Comparing net spin moments per atom across crystals that contain iron

We calculated net spin moments per atom for 10 crystals that contain iron. The method was PBE+rVV10L and the program was VASP. The results are collected in the table below. These results rest on structures relaxed with PBE, which is another method than the one used here. The mean atomic mass follows from the formula alone. No calculation of the crystal is needed for it.

```
crystal,structure,mean atomic mass (u),net moment per atom (μB)
FeCu4,R-3m,62.01,0.5
Mn3Fe2RuAs3,Amm2,66.93,1.4
FeCo,Cmmm,57.39,2.1
FePd4,R-3m,96.30,0.8
Fe4Si3Sn,R3,53.29,0.5
FeAu4,R-3m,168.75,0.6
FeNiO3,R-3,32.51,0.0
HfTiFe2H2,Amm2,56.68,0.1
Fe2CoPt,Pmm2,91.43,1.9
YFeNi4O8,F-43m,36.25,0.1
```

For the net spin moment per atom, the two ends of the range are FeCo and FeNiO3. FeCo sits at the top with 2.1 μB, and FeNiO3 sits at the bottom with 0.0 μB. Compare the columns for net spin moment per atom and mean atomic mass. Where the net spin moment per atom is larger, the mean atomic mass is mostly higher too. FeCo and FeAu4 go against this tendency. FeCo has the larger net spin moment per atom of the two (2.1 μB and 0.6 μB), but its mean atomic mass of 57.39 u is lower than that of FeAu4, which is 168.75 u.